For 12 point defects in crystals that contain lead, the maximum gap near the Fermi level and outward shift of the neighbours were calculated with PBE using VASP 6.6.1, and the results are collected in the table.

| crystal | crystal structure | defect | max. gap near the Fermi level (eV) | mean outward shift of neighbours (Å) |
|---|---|---|---|---|
| BaAl4PbTe8 | P422 | Al vacancy (site 2 of 2), cell of 27 atoms | 0.64 | -0.248 |
| ZrTi2Pb3O9 | P4mm | O vacancy (site 1 of 6), cell of 29 atoms | 0.97 | 0.011 |
| Ti2SnPb3O9 | Cmm2 | Sn-on-Pb antisite (site 2 of 2), cell of 30 atoms | 1.77 | 0.027 |
| Pb3Te2Se | P-3m1 | Pb vacancy (next to 3 Se and 3 Te), cell of 23 atoms | 0.72 | 0.053 |
| Pb2SeS | R-3m | Se-on-Pb antisite, cell of 28 atoms | 0.52 | 0.060 |
| SnPbTeSe | R3m | Sn vacancy, cell of 27 atoms | 0.49 | 0.060 |
| Sn4Pb2Se3S3 | Pm | Sn vacancy (site 1 of 4), cell of 23 atoms | 0.31 | 0.087 |
| PbSe | rock salt | Pb-on-Se antisite, cell of 32 atoms | 0.24 | 0.095 |
| MgPb2SeS2 | Immm | Mg vacancy, cell of 29 atoms | 0.81 | 0.297 |
| ZrTiPb2O6 | Amm2 | O vacancy (next to 1 Zr), cell of 29 atoms | 1.51 | 0.353 |
| MgPbTeSe | R3m | Se vacancy, cell of 27 atoms | 0.68 | 0.366 |
| Mg2PbS3O12 | P6_3/m | Mg vacancy, cell of 35 atoms | 4.13 | 0.485 |

The maximum gap near the Fermi level did not follow the outward shift of the neighbours in any clear way across these crystals. The Mg vacancy in Mg2PbS3O12 gave the largest outward shift of the neighbours of all the crystals listed (0.485 Å), and the Al vacancy in BaAl4PbTe8 gave the smallest outward shift of the neighbours (-0.248 Å).